We calculate the density and volume per atom of 10 crystals that contain sodium. We use CHGNet 0.3.0 and run the calculations in the chgnet package. The table below shows the results.

\begin{tabular}{lrr}
\hline
crystal & density (g/cm³) & volume per atom (Å³) \\
\hline
NaMgBO3 (C2/c) & 2.84 & 10.3 \\
Na2RuO3 (C2/m) & 4.65 & 11.6 \\
NaVO3 (C2/c) & 2.68 & 15.1 \\
KNaH2 (P4/mmm) & 1.40 & 19.0 \\
NaY2Zn8In (Pmm2) & 5.96 & 19.5 \\
NaCrSeS (R3m) & 3.92 & 19.7 \\
NaS (P6\_3/mmc) & 1.98 & 23.1 \\
Na2MnCl4 (Pbam) & 2.49 & 23.2 \\
Ba2NaLiAs2 (P-62m) & 4.32 & 29.1 \\
K2NaAlAs2 (Ibam) & 2.62 & 29.4 \\
\hline
\end{tabular}

K2NaAlAs2 has the largest volume per atom in the table, at 29.4 Å³. NaMgBO3 has the smallest, at 10.3 Å³. In this table the volume per atom and the density show no clear relation. The rule is simple: density equals mean atomic mass divided by volume per atom. In units of u and Å³, the factor 1.6605 turns this into g/cm³. NaY2Zn8In and NaCrSeS match closely in volume per atom, at 19.5 Å³ and 19.7 Å³. In density they differ clearly, with 5.96 g/cm³ and 3.92 g/cm³.